Calculations with PET-MAD-S 1.6 in UPET gave the change in volume per atom, distance to the site's neighbours and substitution energy of the 9 chlorine-doped crystals in this table.

```
crystal      crystal structure                                                                 defect  change in volume (%)  mean distance to neighbours (Å)  substitution energy (eV)
W2MoN3                     R32                                             Cl-doped, cell of 24 atoms                   5.5                             2.44                       4.1
HfTi2N3                  P-3m1                                             Cl-doped, cell of 24 atoms                   4.9                             2.41                       3.6
WB2                   P6_3/mmc                                             Cl-doped, cell of 48 atoms                   4.6                             2.26                       7.9
ZrHfC2                    R-3m                                             Cl-doped, cell of 28 atoms                   2.6                             2.57                      −0.7
Mo4BP2C                  P-3m1                                             Cl-doped, cell of 32 atoms                   1.0                             2.69                       0.7
NbS                  NiAs type                                             Cl-doped, cell of 36 atoms                   0.9                             2.75                       1.6
Cd7HgTe2Se6               Amm2                                             Cl-doped, cell of 32 atoms                   0.4                             2.84                      −0.2
Zr2SN2                    C2/m  Cl-doped, +2.4% biaxial strain in the (11-20) plane, cell of 35 atoms                   0.3                             3.23                      −0.3
In2IBr                    Amm2                                             Cl-doped, cell of 24 atoms                  −0.5                             2.77                      −0.2
```

Where the distance to the site's neighbours is larger, the change in volume per atom tends to be smaller. An exception: Cl-doped W2MoN3 has a larger distance to the site's neighbours than Cl-doped WB2 (2.44 Å against 2.26 Å), and still its change in volume per atom of 5.5 % is larger than that of Cl-doped WB2, 4.6 %. Of these, Cl-doped Zr2SN2 has the largest distance to the site's neighbours (3.23 Å) and Cl-doped WB2 the smallest distance to the site's neighbours (2.26 Å). All defects are neutral. Their energies refer to atoms exchanged with the pure elements.